The following table gives calculated values of the volume per atom, elastic constant C11 and elastic constant C44 for 6 crystals that contain magnesium. All calculations were carried out with LAK in VASP.

```
crystal         structure  volume per atom (Å³)  C11 (GPa)  C44 (GPa)
Mg3Sb2              P-3m1                26.858         79         10
Mg3As2              P-3m1                21.387        111         22
LiMg            CsCl type                20.026         40         30
Mg3Pd          Cu3Au type                18.613         74         58
MgSnO3   cubic perovskite                12.770        321         62
MgO             rock salt                 9.282        316        163
```

The order of the crystals by elastic constant C44 was the exact reverse of their order by volume per atom. Of all the crystals listed, MgO had the highest elastic constant C44 and Mg3Sb2 the lowest.